Results for point defects in crystals that contain magnesium: maximum gap near the Fermi level and maximum atomic spin moment

For 6 point defects in crystals that contain magnesium, the maximum gap near the Fermi level and maximum atomic spin moment were calculated with vdW-DF2, using SIESTA, and are summarised in the table. Structures relaxed previously with r2SCAN were used for these calculations.

\begin{tabular}{lrrrr}
\hline
crystal & crystal structure & defect & max. gap near the Fermi level (eV) & max. spin moment of an atom (μB) \\
\hline
MgSiAs2 & I-42d & Ge-doped, cell of 32 atoms & 1.08 & 0.465 \\
MgCdS2 & P3m1 & P-doped, cell of 36 atoms & 1.38 & 0.591 \\
MgCdSn2O6 & R3 & V-doped, cell of 40 atoms & 1.86 & 0.899 \\
MgScGaO4 & Imma & Ga vacancy, cell of 27 atoms & 2.71 & 0.491 \\
Mg5ZnO6 & C2/m & N-doped, cell of 24 atoms & 2.97 & 0.536 \\
CaMgF4 & P4/mmm & Ag-doped, cell of 24 atoms & 4.79 & 0.563 \\
\hline
\end{tabular}

The maximum atomic spin moment is largest for V-doped MgCdSn2O6, with 0.899 μB, and smallest for Ge-doped MgSiAs2, with 0.465 μB. Within this set, the maximum atomic spin moment cannot be inferred from the maximum gap near the Fermi level, as no clear relation between them is seen.